### The minimum optical phonon frequency, maximum atomic spin moment, maximum zone-centre phonon frequency without LO shift and mean nearest-neighbour distance of crystals that contain chromium from calculation

The calculations used r2SCAN+rVV10 as implemented in the unnamed plane-wave code. They were carried out for 6 crystals that contain chromium. The table gives the resulting minimum optical phonon frequency, maximum atomic spin moment, maximum zone-centre phonon frequency without LO shift and mean nearest-neighbour distance.

```json
[
  {"crystal": "CrBr2 (C2/m)", "min. optical phonon at Γ (cm⁻¹)": 71.14, "max. spin moment of an atom (μB)": 3.553, "max. phonon at Γ, no LO shift (cm⁻¹)": 271.7, "mean nearest-neighbour distance (Å)": 2.5379},
  {"crystal": "CrF2 (P2_1/c)", "min. optical phonon at Γ (cm⁻¹)": 46.06, "max. spin moment of an atom (μB)": 3.088, "max. phonon at Γ, no LO shift (cm⁻¹)": 521.8, "mean nearest-neighbour distance (Å)": 1.9677},
  {"crystal": "CrI3 (R-3)", "min. optical phonon at Γ (cm⁻¹)": 55.21, "max. spin moment of an atom (μB)": 3.067, "max. phonon at Γ, no LO shift (cm⁻¹)": 253.4, "mean nearest-neighbour distance (Å)": 2.7283},
  {"crystal": "CrBr3 (R-3)", "min. optical phonon at Γ (cm⁻¹)": 74.36, "max. spin moment of an atom (μB)": 2.846, "max. phonon at Γ, no LO shift (cm⁻¹)": 305.2, "mean nearest-neighbour distance (Å)": 2.5029},
  {"crystal": "CrSBr (Pmmn)", "min. optical phonon at Γ (cm⁻¹)": 71.39, "max. spin moment of an atom (μB)": 2.778, "max. phonon at Γ, no LO shift (cm⁻¹)": 361.2, "mean nearest-neighbour distance (Å)": 2.4278},
  {"crystal": "CrCl3 (R-3)", "min. optical phonon at Γ (cm⁻¹)": 118.59, "max. spin moment of an atom (μB)": 2.700, "max. phonon at Γ, no LO shift (cm⁻¹)": 376.3, "mean nearest-neighbour distance (Å)": 2.3447}
]
```

Ranking the crystals by maximum zone-centre phonon frequency without LO shift gives exactly their ranking by mean nearest-neighbour distance turned around. The mean nearest-neighbour distance ranges from 1.9677 Å for CrF2 to 2.7283 Å for CrI3. The series CrCl3 2.3447 Å, CrBr3 2.5029 Å, CrI3 2.7283 Å differs in one element only. That element moves down its group, and the mean nearest-neighbour distance grows with each step.